# Results for crystals of space group R3 that contain oxygen: effective electron mass, lattice parameter a, Debye temperature and Poisson's ratio

The table lists the effective electron mass, lattice parameter a, Debye temperature and Poisson's ratio of 6 crystals of space group R3 that contain oxygen, calculated with PBE in GPAW.

| crystal | electron mass (mₑ) | a (Å) | elastic Debye temperature (K) | Poisson's ratio |
|---|---|---|---|---|
| CaCdSn2O6 | 0.3 | 5.5369 | 404 | 0.324 |
| AlIn3O6 | 0.2 | 5.3843 | 487 | 0.308 |
| Al3InO6 | 0.3 | 5.0126 | 728 | 0.271 |
| Mg2ZrHfO6 | 2.2 | 5.3589 | 514 | 0.288 |
| ZnCdSn2O6 | 0.2 | 5.4582 | 337 | 0.370 |
| MgCdSn2O6 | 0.2 | 5.4391 | 432 | 0.315 |

Across the table the lattice parameter a ranges from 5.0126 Å for Al3InO6 to 5.5369 Å for CaCdSn2O6. Crystals with a higher Poisson's ratio mostly have a larger lattice parameter a as well. An exception appears with ZnCdSn2O6, whose Poisson's ratio of 0.370 exceeds that of CaCdSn2O6 (0.324). Its lattice parameter a, 5.4582 Å, is nevertheless smaller than that of CaCdSn2O6, 5.5369 Å. Crystals that contain cadmium (3 of them) average 5.4781 Å in lattice parameter a, compared with 5.2519 Å for the remaining entries.